The Fermi velocity and density of states at the Fermi level given below for 6 elemental crystals were obtained from PW91 calculations performed with FLEUR. Structural relaxation had been carried out with PBEsol before the present calculations.

```
crystal,mean Fermi velocity (×10⁵ m/s),DOS at the Fermi level (states/eV per atom)
Ni (fcc),2.97,1.591
Cu (fcc),11.00,0.296
Fe (fcc),3.88,1.601
Ir (fcc),8.06,0.923
Al (P6/mmm),13.57,0.449
Al (bcc),16.44,0.416
```

The Fermi velocity and the density of states at the Fermi level are inversely correlated in this set: a higher Fermi velocity is mostly accompanied by a lower density of states at the Fermi level. Fe and Ni depart from this trend: Fe has the higher Fermi velocity (3.88 ×10⁵ m/s against 2.97 ×10⁵ m/s), yet its density of states at the Fermi level is higher (1.601 states/eV per atom against 1.591 states/eV per atom). Fe shows the highest density of states at the Fermi level of all entries, 1.601 states/eV per atom. At the other end of the range lies Cu, with 0.296 states/eV per atom.